Calculated minimum direct gaps for crystals that contain antimony

Entries: 14 crystals that contain antimony. Columns: minimum direct gaps, as calculated with LDA in GPAW. Before these runs, all structures were relaxed using PBE. Only the mean atomic mass is not computed here. It is derived from the formula.

```
crystal         structure  mean atomic mass (u)  minimum direct gap (eV)
Bi3SbTe5Se             Cm                146.57                    0.335
GeSnSb4Se8             Cm                 93.58                    0.254
Nb2MnCoSb2            R3m                 90.53                    0.285
NbFeSb       half-Heusler                 90.17                    1.158
Al5InSb6               Cm                 81.69                    0.638
Cs4BiSbCl12         P-3m1                 71.54                    0.550
Ba2LaSbO6             R-3                 63.13                    3.718
Al3SbAs2               Cm                 58.76                    0.500
Al4Sb2AsP              Pm                 57.17                    0.756
KSbS2                C2/c                 56.24                    1.596
KSbS2                R-3m                 56.24                    1.300
K4TaSbO6               P3                 46.26                    2.981
B3SbP2               P3m1                 36.02                    1.561
Zn4B3SbO10             Cm                 31.98                    2.876
```

- Of all entries, Ba2LaSbO6 has the largest minimum direct gap at 3.718 eV, while GeSnSb4Se8 has the smallest at 0.254 eV.
- Crystals with a higher mean atomic mass mostly have a smaller minimum direct gap.
- The comparison between NbFeSb and Al3SbAs2 breaks the pattern. The mean atomic mass is 90.17 u for NbFeSb and 58.76 u for Al3SbAs2, but the minimum direct gap of NbFeSb, 1.158 eV, is larger than the 0.500 eV found for Al3SbAs2.